This section turns to 21 films that contain aluminium, whose surface energy and mean nearest-neighbour distance were computed with MACE-MPA-0 as implemented in MACE and are listed in the table that follows.

| crystal | crystal structure | film | surface energy (J/m²) | mean nearest-neighbour distance (Å) |
|---|---|---|---|---|
| Al2PN(11-20) | P3m1 | 3.4 Å | 0.625 | 1.916 |
| ScAlO3(100) | C2/m | 18.5 Å | 0.516 | 1.843 |
| La2AlFeO6(11-20) | R-3 | 11.1 Å | 0.942 | 2.004 |
| La2Al6AuPt(010) | Cm | 4.3 Å | 1.154 | 2.632 |
| AlMoB(001) | Cmcm | 4.6 Å | 2.568 | 2.125 |
| AlInO3(11-20) | R3m | 6.6 Å | 1.099 | 1.892 |
| AlCuTe2(11-20) | P3m1 | 8.5 Å | 0.196 | 2.593 |
| AlGa2P3(100) | Cmc2_1 | 5.8 Å | 0.630 | 2.329 |
| Al2Cu(101) | I4/mcm | 5.6 Å | 1.035 | 2.496 |
| Al3AsPN(010) | Imm2 | 7.4 Å | 0.661 | 2.120 |
| Th2Al(101) | I4/mcm | 11.2 Å | 1.118 | 3.063 |
| Al3AsN2(100) | Imm2 | 6.6 Å | 1.036 | 1.952 |
| AlInSbAs(11-20) | R3m | 6.5 Å | 0.364 | 2.573 |
| Al3NiPt(11-20) | P3m1 | 6.2 Å | 1.376 | 2.470 |
| AlInTeC(11-20) | R3m | 3.6 Å | 0.457 | 2.208 |
| AlAs(110) | zinc blende | 12.0 Å | 0.652 | 2.452 |
| Al2O3(0001) | R-3c | 12.9 Å | 1.543 | 1.824 |
| AlInAsP(11-20) | P3m1 | 4.1 Å | 0.430 | 2.391 |
| Al2CoNi(001) | P2_1 | 9.1 Å | 2.475 | 2.375 |
| TiNbAlC(11-20) | P-6m2 | 7.7 Å | 2.348 | 2.255 |
| AlCu(010) | P2_1/m | 6.8 Å | 1.298 | 2.489 |

The mean nearest-neighbour distance offers little guidance as to the surface energy here, since the two show no clear connection across the table. Of all the crystals listed, Th2Al(101) shows the largest mean nearest-neighbour distance (3.063 Å), while the smallest mean nearest-neighbour distance belongs to Al2O3(0001) (1.824 Å).